### The calculated electron affinity, ionisation energy and surface energy of a set of films with (100) faces that contain chlorine

For each of 18 films with (100) faces that contain chlorine, the table gives the electron affinity, ionisation energy and surface energy, computed with PBEsol using the VASP code.

```
crystal,crystal structure,film,electron affinity (eV),ionisation energy (eV),surface energy (J/m²)
AgBiSCl2(100),Cmcm,6.0 Å,4.3,6.113,0.34
Ag5Br2Cl3(100),Immm,5.9 Å,4.8,5.383,0.41
K3Na2Cl5(100),Immm,6.2 Å,1.7,5.696,0.31
Na5Br2Cl3(100),C2/m,4.5 Å,1.9,6.532,0.20
Sb2PClO(100),P4/nmm,7.8 Å,4.3,4.772,0.27
Sr2CN2Cl2(100),C2/m,14.3 Å,1.1,4.650,0.74
Rb4PCl(100),Pmn2_1,10.7 Å,1.9,1.992,0.20
Zn2NCl(100),Pna2_1,9.1 Å,3.9,5.763,0.71
Al2Ga2P3Cl3(100),C2,10.2 Å,4.2,5.513,0.49
K2Na3Cl5(100),I4/mmm,8.4 Å,1.7,6.034,0.25
Mg3H2Cl4(100),I4/mmm,10.9 Å,3.3,7.379,0.19
ZnCl2(100),Pna2_1,6.4 Å,3.0,7.421,0.12
Rb2CuBr2Cl2(100),Cmce,8.1 Å,4.6,4.784,0.06
Ga2AsCl(100),Pmn2_1,6.0 Å,4.7,5.410,0.31
Cu2AgCl3(100),I-4m2,3.8 Å,3.7,4.880,0.11
Li3ICl2(100),I4/mmm,11.6 Å,1.9,5.122,0.17
LaClO(100),P4/nmm,10.2 Å,1.5,5.549,0.75
Sr2FeClO3(100),P4/nmm,3.9 Å,3.9,4.505,0.69
```

In this table, the ionisation energy does not rise or fall in any consistent way with the surface energy. The surface energy spans the range from 0.06 J/m² for Rb2CuBr2Cl2(100) to 0.75 J/m² for LaClO(100).